In this exercise we look at 9 crystals of four elements. Their band gaps were calculated with DD-PBE0, using VASP, and are listed in the table. Structures were not relaxed with the method used here but earlier, with PBEsol. One column is not a calculated result: the mean atomic mass, which is fixed by the formula.

```
crystal    structure  mean atomic mass (u)  band gap (eV)
MgV2ZnO6        Amm2                  28.8          4.476
Ca2NiPtO6      P-3m1                  43.0          2.475
Ba2ZrTiO6      Fm-3m                  51.0          3.968
Sr2NiPtO6      P-3m1                  52.5          2.411
Ba2TiSnO6      Fm-3m                  53.7          4.794
Ba2HfTiO6      Fm-3m                  59.7          4.094
Ba2NiPtO6       P3m1                  62.4          2.400
Ba2TiPbO6      Fm-3m                  62.6          3.029
Ba2BiSbO6        R-3                  70.1          3.162
```

- Of all the crystals listed, Ba2TiSnO6 has the largest band gap (4.794 eV) and Ba2NiPtO6 the smallest (2.400 eV).
- For these crystals, the mean atomic mass does not follow the band gap in any clear way.
- A mean band gap of 2.429 eV is found for the 3 crystals that contain nickel, and one of 3.921 eV for the others.